## The band gap, ionisation energy and electron affinity of films with (11-20) faces

In the table I have put together the band gap, ionisation energy and electron affinity of 13 films with (11-20) faces. I calculated every value myself in GPAW 26.7.0 at the LDA level. All structures were taken from an earlier relaxation with PBE.

| crystal | crystal structure | film | band gap (eV) | ionisation energy (eV) | electron affinity (eV) |
|---|---|---|---|---|---|
| Al2O3(11-20) | R-3 | 7.3 Å | 3.422 | 7.647 | 4.225 |
| ZnS(11-20) | wurtzite | 5.8 Å | 2.545 | 6.476 | 3.931 |
| ZnCd2Te3(11-20) | P3m1 | 4.6 Å | 2.123 | 5.615 | 3.492 |
| CdZnS2(11-20) | R3m | 6.0 Å | 1.896 | 6.235 | 4.339 |
| MgCd2Te2Se(11-20) | P3m1 | 6.8 Å | 1.624 | 5.720 | 4.096 |
| GaInSbP(11-20) | R3m | 4.3 Å | 1.521 | 5.300 | 3.779 |
| AlGaIn2P4(11-20) | P3m1 | 10.1 Å | 1.444 | 5.528 | 4.084 |
| InSb(11-20) | wurtzite | 4.7 Å | 1.393 | 5.059 | 3.666 |
| GaInP2(11-20) | R3m | 8.1 Å | 1.302 | 5.513 | 4.211 |
| CdHg2S3(11-20) | P3m1 | 6.3 Å | 1.029 | 5.935 | 4.906 |
| GaInSb2(11-20) | P3m1 | 9.1 Å | 0.890 | 5.002 | 4.112 |
| Ga2PN(11-20) | P3m1 | 5.3 Å | 0.884 | 5.628 | 4.744 |
| GaInAsN(11-20) | P3m1 | 5.6 Å | 0.226 | 4.995 | 4.769 |

The band gap ranges from 0.226 eV for GaInAsN(11-20) to 3.422 eV for Al2O3(11-20). As far as I can see, the ionisation energy tends to be higher where the band gap is larger, with some exceptions. I noticed at least one case that does not fit. With 1.521 eV, the band gap of GaInSbP(11-20) is larger than the 1.029 eV of CdHg2S3(11-20), but the ionisation energy of GaInSbP(11-20) is lower, at 5.300 eV against 5.935 eV. The 6 crystals that contain gallium have a mean band gap of 1.044 eV, while the others have a mean of 2.005 eV.